Elastic constant C13 and transverse speed of sound of crystals of two elements

I calculated the elastic constant C13 and transverse speed of sound of 12 crystals of two elements with optB88-vdW, using SIESTA, and the values are collected in the table below.

| crystal | structure | C13 (GPa) | transverse speed of sound (km/s) |
|---|---|---|---|
| SiO2 | P4_2/mnm | 168.4 | 6.844 |
| TiO2 | P4_2/mnm | 155.1 | 4.972 |
| AlF3 | R-3c | 35.4 | 4.519 |
| GeO2 | P4_2/mnm | 134.7 | 4.234 |
| NbP | I4_1md | 124.6 | 3.991 |
| ZrO2 | P4_2/nmc | 56.5 | 3.188 |
| Na2Zn | I4/mcm | 12.0 | 2.263 |
| ZnTe | R3m | 32.3 | 1.980 |
| TaTe4 | P4/mcc | 13.3 | 1.770 |
| HgTe | P3_121 | 31.3 | 1.458 |
| CdTe | wurtzite | 27.3 | 1.375 |
| HgTe | wurtzite | 32.2 | 1.138 |

I see a general trend: a higher transverse speed of sound usually comes with a higher elastic constant C13. Na2Zn and HgTe (wurtzite) don't fit the trend. Although Na2Zn has the higher transverse speed of sound (2.263 km/s versus 1.138 km/s), its elastic constant C13 is lower: 12.0 GPa against 32.2 GPa.

I see this again for AlF3 against NbP. The values of 4.519 km/s and 3.991 km/s make AlF3 the one with the higher transverse speed of sound, whereas its elastic constant C13, at 35.4 GPa, is lower than the value for NbP, 124.6 GPa. The transverse speed of sound ranges from 1.138 km/s for HgTe (wurtzite) up to 6.844 km/s for SiO2.